We ran optB88-vdW calculations in SIESTA for 11 films with (100) faces. The table shows the resulting ionisation energy, electron affinity and minimum direct gap. Before the calculations, the structures were relaxed with PBEsol.

```
crystal,crystal structure,film,ionisation energy (eV),electron affinity (eV),minimum direct gap (eV)
Hf2N2O(100),C2/m,4.4 Å,4.8,3.3,2.0
LaNbSi2O8(100),I-4m2,3.4 Å,6.8,5.6,1.2
Sr2ZrHfO6(100),I4/m,5.7 Å,5.2,1.3,4.1
BaZnSO(100),Cmcm,9.8 Å,4.3,2.0,2.3
AlIn2As3(100),I-4m2,4.2 Å,5.2,3.6,1.7
Sc2GeTe2Se2(100),Imm2,5.6 Å,4.7,4.1,1.1
SrZrO3(100),Pnma,8.7 Å,5.9,2.3,3.6
Si2Ge2SnC(100),Imm2,3.6 Å,4.9,3.9,0.9
LiBiTeSe(100),Pmn2_1,6.7 Å,5.0,4.5,0.7
GeSnO4(100),P-42_1m,9.2 Å,8.1,6.6,1.5
HfGeO4(100),Cmmm,13.1 Å,8.0,6.9,1.1
```

The minimum direct gap and the electron affinity mostly run against each other: a larger minimum direct gap usually means a smaller electron affinity. The trend fails for GeSnO4(100) and Si2Ge2SnC(100). GeSnO4(100) has the larger minimum direct gap of the two, 1.5 eV against 0.9 eV. Still, its electron affinity is larger, at 6.6 eV against 3.9 eV. The mean minimum direct gap is 2.3 eV for the 7 crystals that contain oxygen and 1.1 eV for the rest.